Crystals of two elements: calculated Fermi velocity and density of states near the Fermi level

The table below lists the Fermi velocity and density of states near the Fermi level of 8 crystals of two elements, calculated with revPBE in Elk 10.4.9. The structures entering these calculations had been optimized with PBEsol. The mean atomic mass is not a calculated quantity but follows directly from the chemical formula.

```
crystal               mean atomic mass (u)  mean Fermi velocity (×10⁵ m/s)  DOS within 0.2 eV of the Fermi level (states/eV per atom)
GaNi (CsCl type)                     64.21                            7.01                                                      0.426
AuPd (R-3m)                         151.69                            5.22                                                      0.631
Mg3Hg (Cu3Au type)                   68.38                           10.53                                                      0.387
Al3Au (Cu3Au type)                   69.48                           12.37                                                      0.364
Al2Au (antifluorite)                 83.64                           10.93                                                      0.301
AlNi (CsCl type)                     42.84                            6.96                                                      0.416
InAs (rock salt)                     94.87                            8.11                                                      0.567
WN (WC type)                         98.92                            7.18                                                      0.500
```

The Fermi velocity is highest for Al3Au (12.37 ×10⁵ m/s) and lowest for AuPd (5.22 ×10⁵ m/s). The density of states near the Fermi level tends to be lower where the Fermi velocity is higher, although the trend is not strict.

An exception is InAs: its Fermi velocity (8.11 ×10⁵ m/s) is higher than that of AlNi (6.96 ×10⁵ m/s), yet its density of states near the Fermi level (0.567 states/eV per atom) is higher than that of AlNi (0.416 states/eV per atom). Those 3 crystals that contain aluminium show a mean Fermi velocity of 10.09 ×10⁵ m/s, whereas the others show 7.61 ×10⁵ m/s.